## Tabulated maximum zone-centre phonon frequency without LO shift and longitudinal speed of sound for crystals of space group P3m1 that contain selenium

The table below lists the maximum zone-centre phonon frequency without LO shift and longitudinal speed of sound of 13 crystals of space group P3m1 that contain selenium. All values were calculated with PET-OMat-S using UPET.

```
crystal      max. phonon at Γ, no LO shift (cm⁻¹)  longitudinal speed of sound (km/s)
Zn2Cd2SeS3                                    315                               4.311
Mg4Te2SeS                                     350                               4.204
Zn4TeSe2S                                     295                               4.192
NiPdTeSe                                      192                               3.855
ZnCrSe2                                       224                               3.820
Cd4TeSeS2                                     270                               3.574
Cd4TeSe2S                                     257                               3.496
Ge3TeSeS                                      230                               3.400
HgCdSe2                                       169                               3.102
Zn2HgTe2Se                                    200                               2.957
MgHg5Te3Se3                                   230                               2.791
Pb4TeSeS2                                     223                               2.537
HgPbTeSe                                      135                               2.288
```

- Among the crystals listed, Zn2Cd2SeS3 has the highest longitudinal speed of sound, at 4.311 km/s, whereas the lowest longitudinal speed of sound, 2.288 km/s, belongs to HgPbTeSe.
- As a rule, though not without exceptions, the crystals with the higher longitudinal speeds of sound are also those with the higher maximum zone-centre phonon frequencies without LO shift.
- An exception is provided by NiPdTeSe and MgHg5Te3Se3. The longitudinal speed of sound is higher for NiPdTeSe, at 3.855 km/s compared with 2.791 km/s, yet the maximum zone-centre phonon frequency without LO shift of NiPdTeSe is lower, at 192 cm⁻¹ compared with 230 cm⁻¹.
- A further exception is provided by HgCdSe2 and Pb4TeSeS2. The higher longitudinal speed of sound is found for HgCdSe2 (3.102 km/s against 2.537 km/s), yet its maximum zone-centre phonon frequency without LO shift of 169 cm⁻¹ is lower than the 223 cm⁻¹ obtained for Pb4TeSeS2.
- A mean longitudinal speed of sound of 2.784 km/s is obtained for the 4 crystals that contain mercury, as compared with 3.710 km/s for the others.